We computed minimum direct gaps with r2SCAN in GPAW 26.7.0 for 12 crystals that contain lead, and the table gives the results. Before these calculations, the crystal structures were relaxed with a different method, PBEsol. The mean atomic mass column is not a result of the calculations but follows from the formula.

| crystal | structure | minimum direct gap (eV) | mean atomic mass (u) |
|---|---|---|---|
| SnPbO3 | Amm2 | 3.1 | 74.8 |
| Au2GePbSe4 | I-4 | 0.8 | 123.7 |
| MgPbTeSe | P3m1 | 1.6 | 109.5 |
| Pb2TeSe | P4/mmm | 0.2 | 155.2 |
| LaNbPb2O6 | Amm2 | 3.2 | 74.2 |
| TiSnPb2O6 | Fm-3m | 3.1 | 67.7 |
| SiPbC2 | R3m | 1.0 | 64.8 |
| Pb2SeS | R-3m | 0.5 | 131.4 |
| Pb6SeS5 | P-3m1 | 0.5 | 123.5 |
| Ge3PbTe2Se2 | C2/m | 0.4 | 104.8 |
| HfTiPb2O6 | I4/m | 2.7 | 73.7 |
| Pb2SeS | P4/mmm | 0.4 | 131.4 |

The largest minimum direct gap in the table belongs to LaNbPb2O6 (3.2 eV), the smallest to Pb2TeSe (0.2 eV). On the whole, a crystal with a higher mean atomic mass usually has a smaller minimum direct gap. The tendency does not hold for SnPbO3 compared with SiPbC2. Although the mean atomic mass of SnPbO3 is higher, at 74.8 u against 64.8 u, its minimum direct gap of 3.1 eV is larger than the 1.0 eV of SiPbC2.